# Results for crystals that contain arsenic: density and volume per atom

The values in this table come from LDA calculations in SIESTA and cover the density and volume per atom of 20 crystals that contain arsenic. The mean atomic mass column derives from the formula of each crystal, not from the calculations.

| crystal | density (g/cm³) | volume per atom (Å³) | mean atomic mass (u) |
|---|---|---|---|
| In4AsN3 (Cm) | 6.6 | 18.041 | 72 |
| TiAs (NiAs type) | 6.0 | 16.918 | 61 |
| Sn2AsF (Pmn2_1) | 5.7 | 23.962 | 83 |
| SiPbAs2 (R3m) | 5.7 | 28.036 | 96 |
| Ga4Sb3As (Cm) | 5.6 | 26.695 | 90 |
| GaB2As3 (P3m1) | 5.4 | 16.287 | 53 |
| AlGa5Sb4As2 (Cm) | 5.4 | 26.174 | 84 |
| In2AsP (R3m) | 5.3 | 26.438 | 84 |
| AlGa6InAs8 (Pm) | 5.2 | 23.031 | 72 |
| AlGaIn2As4 (R3m) | 5.2 | 25.211 | 78 |
| BSb2AsP2 (Cm) | 5.0 | 21.689 | 65 |
| B5SbAs2P2 (R3m) | 4.8 | 13.549 | 39 |
| AlGaIn2As2P2 (Pm) | 4.7 | 23.833 | 67 |
| NaSnAs (P6_3mc) | 4.6 | 26.069 | 72 |
| Ga4AsP3 (Amm2) | 4.5 | 20.440 | 56 |
| Ga4SbAsP4 (R3m) | 4.5 | 22.061 | 60 |
| ScIn2AsP2 (P-6m2) | 4.3 | 26.311 | 69 |
| Al2GaAs3 (Imm2) | 4.3 | 22.631 | 58 |
| BAs (P-6m2) | 4.0 | 17.690 | 43 |
| Al4AsPN2 (Imm2) | 2.6 | 18.957 | 30 |

In general, the mean atomic mass rises with the volume per atom, although not in every case. Al2GaAs3 departs from this tendency: its volume per atom is larger than that of In4AsN3 (22.631 Å³ against 18.041 Å³), yet its mean atomic mass is lower (58 u against 72 u). In4AsN3 and BAs have nearly the same volume per atom (18.041 Å³ and 17.690 Å³) but clearly different values of the mean atomic mass (72 u and 43 u). For the 4 crystals that contain boron, the mean volume per atom comes to 17.304 Å³. The remaining crystals average 23.425 Å³. SiPbAs2 has the largest volume per atom in the table, at 28.036 Å³, and B5SbAs2P2 the smallest, at 13.549 Å³.